# Crystals of space group R-3m that contain silicon: computed density, formation energy, volume per atom and density of states near the Fermi level

This entry collects density, formation energy, volume per atom and density of states near the Fermi level of 7 crystals of space group R-3m that contain silicon, each obtained with PBEsol in GPAW.

| crystal | density (g/cm³) | formation energy (eV/atom) | volume per atom (Å³) | DOS within 0.2 eV of the Fermi level (states/eV per atom) |
|---|---|---|---|---|
| SrSi2 | 3.268 | -0.3504 | 24.35 | 0.23 |
| FePdSi4 | 5.366 | -0.3761 | 14.16 | 0.40 |
| CoPtSi2Ge2 | 8.305 | -0.3935 | 15.18 | 0.23 |
| Ta2SiC | 12.063 | -0.4374 | 13.83 | 0.64 |
| FePtSi4 | 7.074 | -0.4695 | 14.21 | 0.43 |
| V2SiC | 5.206 | -0.4938 | 11.32 | 0.97 |
| Nb2SiC | 6.752 | -0.5027 | 13.89 | 0.67 |

In general, the volume per atom is smaller where the density of states near the Fermi level is higher. Compare FePtSi4 with FePdSi4: the density of states near the Fermi level is 0.43 states/eV per atom against 0.40 states/eV per atom, while the volume per atom is 14.21 Å³ against 14.16 Å³, so the volume per atom of FePtSi4 is larger despite its higher density of states near the Fermi level.